Computed distance to the site's neighbours, substitution energy and change in volume per atom of mercury-doped crystals

This table holds distance to the site's neighbours, substitution energy and change in volume per atom of 19 mercury-doped crystals. None of it is measured. I calculated everything with LDA in VASP 6.6.1.

| crystal | crystal structure | defect | mean distance to neighbours (Å) | substitution energy (eV) | change in volume (%) |
|---|---|---|---|---|---|
| Mg5Te3Se2 | R-3m | Hg-doped, cell of 30 atoms | 2.915 | 2.3 | 0.98 |
| LiAgCl2 | I4_1/amd | Hg-doped, cell of 32 atoms | 2.833 | 0.7 | 2.54 |
| AuPd | R-3m | Hg-doped, cell of 32 atoms | 2.811 | -0.3 | 0.46 |
| CdTe | zinc blende | Hg-doped, cell of 32 atoms | 2.793 | 0.5 | 0.09 |
| ZnCdTe2 | P-4m2 | Hg-doped, cell of 32 atoms | 2.790 | 0.5 | 1.30 |
| Ga3InSb4 | R3m | Hg-doped, cell of 32 atoms | 2.719 | 0.6 | 0.76 |
| TiNbAl2Ru4 | P4/mmm | Hg-doped, cell of 32 atoms | 2.695 | 3.2 | 1.45 |
| AlIn2Sb2As | Imm2 | Hg-doped, cell of 30 atoms | 2.694 | 0.9 | 0.87 |
| In2S3 | R-3c | Hg-doped, cell of 30 atoms | 2.663 | 2.3 | 0.28 |
| AlRu | CsCl type | Hg-doped, cell of 32 atoms | 2.625 | 3.3 | 1.73 |
| AlGaIn2As4 | R3m | Hg-doped, cell of 32 atoms | 2.579 | 1.2 | 0.90 |
| LiAlPI | R3m | Hg-doped, cell of 28 atoms | 2.525 | 0.4 | 2.82 |
| Al4AsP3 | Amm2 | Hg-doped, −1.2% biaxial strain in the (001) plane, cell of 32 atoms | 2.510 | 2.2 | 1.11 |
| Sc3InN4 | Cmmm | Hg-doped, cell of 32 atoms | 2.371 | 3.2 | 0.64 |
| RbLiO | P6_3/mmc | Hg-doped, cell of 24 atoms | 2.308 | 3.7 | 8.83 |
| Sc3AlInN5 | R3m | Hg-doped, cell of 40 atoms | 2.301 | 6.5 | 2.49 |
| GaIn2N3 | P3m1 | Hg-doped, cell of 36 atoms | 2.292 | 3.8 | 1.84 |
| GaIn3O6 | R3 | Hg-doped, cell of 40 atoms | 2.246 | 5.7 | 2.72 |
| Al5GaPN5 | P3m1 | Hg-doped, cell of 36 atoms | 2.244 | 4.2 | 2.58 |

The distance to the site's neighbours ranges from 2.244 Å for Hg-doped Al5GaPN5 to 2.915 Å for Hg-doped Mg5Te3Se2. A larger distance to the site's neighbours tends to go with a lower substitution energy, though not in every case.

One exception: Hg-doped Mg5Te3Se2 has a larger distance to the site's neighbours than Hg-doped LiAlPI, 2.915 Å against 2.525 Å, but its substitution energy is higher, 2.3 eV against 0.4 eV. Hg-doped RbLiO and Hg-doped Sc3AlInN5 have nearly the same distance to the site's neighbours, 2.308 Å and 2.301 Å, but clearly different substitution energies: 3.7 eV and 6.5 eV. Averaged over the 4 crystals that contain nitrogen, the distance to the site's neighbours is 2.302 Å. For the others it is 2.647 Å. Neutral defects only. Each energy is for atoms exchanged with the pure elements.